**Ionisation energy and minimum direct gap in sheets that contain tungsten**

For 8 sheets that contain tungsten, the ionisation energy and minimum direct gap were calculated with PBE0@PBE using GPAW 26.7.0, and the results are collected in the following table. All structures had first been relaxed using PBE+D3(BJ), and these calculations start from the relaxed geometries.

```
crystal,form,ionisation energy (eV),minimum direct gap (eV)
WS2,single layer,6.3,3.11
WSeS,single layer,5.9,3.00
WSe2,2 layers,5.5,2.92
WMoS4,3 layers,5.8,2.80
W2SeS3,2 layers,6.1,2.76
W2Se3S,2 layers,5.3,2.63
WMoTe4,single layer,5.2,2.34
WMoSe4,4 layers,5.4,2.33
```

The values of minimum direct gap span the interval between WMoSe4, at 2.33 eV, and WS2, at 3.11 eV. A larger minimum direct gap usually goes together with a higher ionisation energy in this table.

Not every pair follows this rule. With 2.92 eV against 2.76 eV, WSe2 has a larger minimum direct gap than W2SeS3, but its ionisation energy is lower: 5.5 eV compared with 6.1 eV. Of the crystals listed, 3 contain molybdenum. Their mean minimum direct gap is 2.49 eV, while the mean for all others is 2.88 eV.